Calculated surface energy, mean nearest-neighbour distance and work function for films with (110) faces

The table contains 9 films with (110) faces together with their surface energy, mean nearest-neighbour distance and work function, which were calculated with PBEsol in Quantum ESPRESSO 7.5.

| crystal | crystal structure | film | surface energy (J/m²) | mean nearest-neighbour distance (Å) | work function (eV) |
|---|---|---|---|---|---|
| BaCa(110) | CsCl type | 13.1 Å | 0.408 | 3.90 | 2.47 |
| TiTaVC3(110) | I4mm | 6.5 Å | 1.620 | 2.06 | 3.79 |
| ScAg(110) | CsCl type | 7.2 Å | 1.317 | 2.86 | 3.60 |
| YVRu2(110) | P4/mmm | 6.5 Å | 1.794 | 2.57 | 3.71 |
| TiFe2Si(110) | Heusler | 8.0 Å | 2.958 | 2.39 | 4.51 |
| Ti3Co2NiSi3(110) | Amm2 | 6.9 Å | 2.856 | 2.30 | 4.20 |
| Ta2N(110) | I4_1/amd | 4.6 Å | 3.226 | 2.02 | 3.89 |
| Al2Cu(110) | antifluorite | 8.1 Å | 1.483 | 2.48 | 4.60 |
| TeSe(110) | P4/mmm | 11.5 Å | 0.246 | 2.84 | 4.90 |

When the crystals were compared, those with a larger mean nearest-neighbour distance mostly had a lower surface energy. TiFe2Si(110) and TiTaVC3(110) went against this. With 2.39 Å, TiFe2Si(110) had a larger mean nearest-neighbour distance than TiTaVC3(110), which had 2.06 Å. Even so, the surface energy of TiFe2Si(110), 2.958 J/m², was higher than that of TiTaVC3(110), 1.620 J/m². The surface energy ranged from 0.246 J/m² for TeSe(110) to 3.226 J/m² for Ta2N(110).